## Table: elastic constant C12 and Young's modulus, crystals that contain tellurium

Calculated elastic constant C12 and Young's modulus for 9 crystals that contain tellurium (rev-vdW-DF2, CP2K 2026.2).

| crystal | structure | C12 (GPa) | Young's modulus (GPa) |
|---|---|---|---|
| Ge2TeSe | P4/mmm | 52 | 95 |
| Cd2TeSe | P4/mmm | 49 | 64 |
| MoTe2 | P6_3/mmc | 32 | 68 |
| Sb2Te2S | R3m | 26 | 65 |
| CdBi4Te7 | P-3m1 | 24 | 45 |
| Sc2Te2Se | R-3m | 20 | 51 |
| Sc4GeTe7 | P-3m1 | 20 | 49 |
| AlInTe2 | P-6m2 | 17 | 33 |
| CaTe | rock salt | 13 | 63 |

Range of elastic constant C12: from 13 GPa for CaTe up to 52 GPa for Ge2TeSe. On the whole, crystals with a higher Young's modulus also have a higher elastic constant C12, though not without exception.

Against the trend, CaTe has an elastic constant C12 of 13 GPa, lower than the 24 GPa of CdBi4Te7, even though its Young's modulus of 63 GPa is higher than the 45 GPa of CdBi4Te7. Split by whether they contain selenium: 3 crystals do, with a mean elastic constant C12 of 40 GPa, and the rest average 22 GPa. The Young's modulus hardly differs between Cd2TeSe (64 GPa) and CaTe (63 GPa), yet the elastic constant C12 does: 49 GPa against 13 GPa.